## Calculated density, minimum direct gap and lattice parameter a of crystals of space group R-3m that contain nitrogen

Below are the density, minimum direct gap and lattice parameter a of 11 crystals of space group R-3m that contain nitrogen. They were calculated with optB88-vdW. The program was CP2K 2026.2.

| crystal | density (g/cm³) | minimum direct gap (eV) | a (Å) |
|---|---|---|---|
| ZrRuN2 | 8.51 | 0.7 | 3.323 |
| Sc6InN7 | 4.90 | 1.2 | 3.214 |
| ZrGeN2 | 5.97 | 1.2 | 3.298 |
| ScInN2 | 6.33 | 1.3 | 3.274 |
| YGaN2 | 6.30 | 1.6 | 3.323 |
| ZrIN | 5.93 | 1.8 | 3.756 |
| ZrNCl | 4.49 | 2.2 | 3.618 |
| CdCN2 | 4.66 | 2.3 | 3.581 |
| HfNCl | 7.46 | 2.6 | 3.570 |
| SrCN2 | 3.05 | 4.0 | 3.981 |
| CaCN2 | 2.28 | 4.3 | 3.688 |

The largest minimum direct gap belongs to CaCN2. The smallest minimum direct gap belongs to ZrRuN2. Where the minimum direct gap is larger, the lattice parameter a is usually larger too.

HfNCl and ZrIN go against this tendency. The minimum direct gap of HfNCl is larger, at 2.6 eV against 1.8 eV. Yet its lattice parameter a is smaller, at 3.570 Å against 3.756 Å. The 3 crystals that contain carbon have a mean minimum direct gap of 3.5 eV. The remaining crystals have a mean of 1.6 eV.